With SIESTA, the density, minimum direct gap and lattice parameter a were computed at the PBE+D3(BJ) level for 7 crystals of space group I-42d, which are collected in the following table. The mean atomic mass listed in the table follows from the formula of each crystal rather than from the computed results.

```
crystal  density (g/cm³)  minimum direct gap (eV)  mean atomic mass (u)  a (Å)
LiBO2               2.87                     7.50                 12.44  4.211
SiS2                2.45                     2.73                 30.74  5.278
AlAgS2              3.91                     2.18                 49.74  5.743
SnS2                3.83                     1.51                 60.94  5.465
ZnSnP2              4.47                     0.90                 61.51  5.666
AlAgSe2             4.92                     1.42                 73.20  6.043
AlAgTe2             5.30                     1.35                 97.51  6.381
```

Of all entries, LiBO2 has the largest minimum direct gap, at 7.50 eV, and ZnSnP2 the smallest, at 0.90 eV. Crystals with a higher mean atomic mass tend to have a smaller minimum direct gap. An exception to this tendency is AlAgSe2: its mean atomic mass is higher than that of ZnSnP2 (73.20 u against 61.51 u), yet its minimum direct gap is larger (1.42 eV against 0.90 eV).